## Density of states near the Fermi level, change in volume per atom and distance to the site's neighbours of point defects in crystals that contain titanium

The table lists 10 point defects in crystals that contain titanium with their density of states near the Fermi level, change in volume per atom and distance to the site's neighbours. We calculate all values with PBEsol in Quantum ESPRESSO 7.5.

```
crystal      crystal structure                                            defect  DOS within 0.4 eV of the Fermi level (states/eV per atom)  change in volume (%)  mean distance to neighbours (Å)
TiB                       Pnma                                            25% Hf                                                      0.538                  5.89                            2.454
Hf2Ti3N5                  R-3m                                          16.7% Zr                                                      0.354                  2.41                            2.275
HfTiNO                     R3m                                             25% F                                                      0.460                  2.11                            2.323
Ti5W3Si6Ge2               Pmm2                                          16.7% As                                                      0.496                  1.27                            2.822
TiCoSi                   P-62m                                          16.7% As                                                      0.751                  0.95                            2.439
Zr3Hf2TiN6                P3m1                                           16.7% O                                                      0.349                  0.06                            2.309
Ti3Pb                 P6_3/mmc  25% Mg, +1.2% biaxial strain in the (0001) plane                                                      1.248                 -0.24                            2.957
Ti3Fe5                   Im-3m                                          16.7% Co                                                      0.689                 -0.41                            2.464
TiNbSi4                   C2/m                                             25% W                                                      0.429                 -0.65                            2.659
Ti6CN5                    P2/m                                           8.33% V                                                      0.399                 -0.84                            2.095
```

The table shows a trend. The density of states near the Fermi level is usually higher in crystals whose distance to the site's neighbours is larger. An exception is Ti5W3Si6Ge2 with 16.7% As against TiCoSi with 16.7% As. Its distance to the site's neighbours is larger (2.822 Å against 2.439 Å), yet its density of states near the Fermi level is lower (0.496 states/eV per atom against 0.751 states/eV per atom). Zr3Hf2TiN6 with 16.7% O and Ti6CN5 with 8.33% V also break the trend. Zr3Hf2TiN6 with 16.7% O has the larger distance to the site's neighbours, 2.309 Å against 2.095 Å. Yet its density of states near the Fermi level is lower than that of Ti6CN5 with 8.33% V, 0.349 states/eV per atom against 0.399 states/eV per atom. The 4 crystals that contain nitrogen have a mean distance to the site's neighbours of 2.251 Å. The others have a mean of 2.632 Å.